## Minimum direct gaps calculated for crystals of three elements

The minimum direct gaps shown here were obtained from revPBE calculations in GPAW for 13 crystals of three elements. The atomic positions and cell shapes came from an earlier relaxation with r2SCAN. The mean atomic mass followed from the formula and was therefore not one of the calculated results.

| crystal | minimum direct gap (eV) | mean atomic mass (u) |
|---|---|---|
| HfSiO4 (Fmmm) | 4.50 | 45.1 |
| SiGeO4 (Fmmm) | 4.25 | 27.5 |
| CdCO3 (R-3c) | 3.89 | 34.5 |
| WGeO4 (P2_13) | 3.63 | 53.4 |
| MnCO3 (R-3c) | 2.42 | 23.0 |
| Hf3TiO8 (P-4m2) | 2.39 | 59.3 |
| AlIn2P3 (Imm2) | 1.44 | 58.3 |
| CdZnS2 (P3m1) | 1.35 | 60.5 |
| BaTiF6 (P2/m) | 1.28 | 37.4 |
| WGeO4 (Pnna) | 1.27 | 53.4 |
| CsAuI3 (I4/mmm) | 0.73 | 142.1 |
| CsAuCl3 (I4/mmm) | 0.71 | 87.2 |
| CsAuBr3 (I4/mmm) | 0.63 | 113.9 |

I found that a higher mean atomic mass usually went together with a smaller minimum direct gap. An exception to this was HfSiO4: its mean atomic mass (45.1 u) was higher than that of MnCO3 (23.0 u), but its minimum direct gap (4.50 eV) was larger than that of MnCO3 (2.42 eV). The series CsAuCl3 0.71 eV, CsAuBr3 0.63 eV, CsAuI3 0.73 eV replaced one element by the member below it in the same group, yet the minimum direct gap went up at some steps and down at others. The 7 crystals that contain oxygen had a mean minimum direct gap of 3.19 eV, while the mean for the remaining crystals was 1.02 eV. HfSiO4 had the largest minimum direct gap of all the crystals, 4.50 eV, whereas the minimum direct gap of CsAuBr3 was the smallest, 0.63 eV.